Computed density, lattice parameter a and Fermi velocity for crystals of space group P3m1 that contain tin

The following table holds density, lattice parameter a and Fermi velocity of 6 crystals of space group P3m1 that contain tin, as computed with SCAN in VASP. The mean atomic mass is not a calculated result. It follows directly from the formula.

```json
[
  {"crystal": "GeSn2Pb", "density (g/cm³)": 6.47, "a (Å)": 4.51, "mean atomic mass (u)": 129, "mean Fermi velocity (×10⁵ m/s)": 4.1},
  {"crystal": "NiAuSnSb", "density (g/cm³)": 10.61, "a (Å)": 4.11, "mean atomic mass (u)": 124, "mean Fermi velocity (×10⁵ m/s)": 7.6},
  {"crystal": "InNiAuSn", "density (g/cm³)": 10.64, "a (Å)": 4.13, "mean atomic mass (u)": 122, "mean Fermi velocity (×10⁵ m/s)": 8.5},
  {"crystal": "NiAuPdSn", "density (g/cm³)": 11.27, "a (Å)": 4.00, "mean atomic mass (u)": 120, "mean Fermi velocity (×10⁵ m/s)": 5.0},
  {"crystal": "HfSnSO", "density (g/cm³)": 7.65, "a (Å)": 3.28, "mean atomic mass (u)": 86, "mean Fermi velocity (×10⁵ m/s)": 3.5},
  {"crystal": "EuSnN2", "density (g/cm³)": 6.96, "a (Å)": 3.70, "mean atomic mass (u)": 75, "mean Fermi velocity (×10⁵ m/s)": 0.9}
]
```

The table shows the density mostly following the Fermi velocity: higher Fermi velocity, higher density. Compare GeSn2Pb with HfSnSO: the Fermi velocity of GeSn2Pb is higher (4.1 ×10⁵ m/s against 3.5 ×10⁵ m/s), and still its density is lower, at 6.47 g/cm³ against 7.65 g/cm³.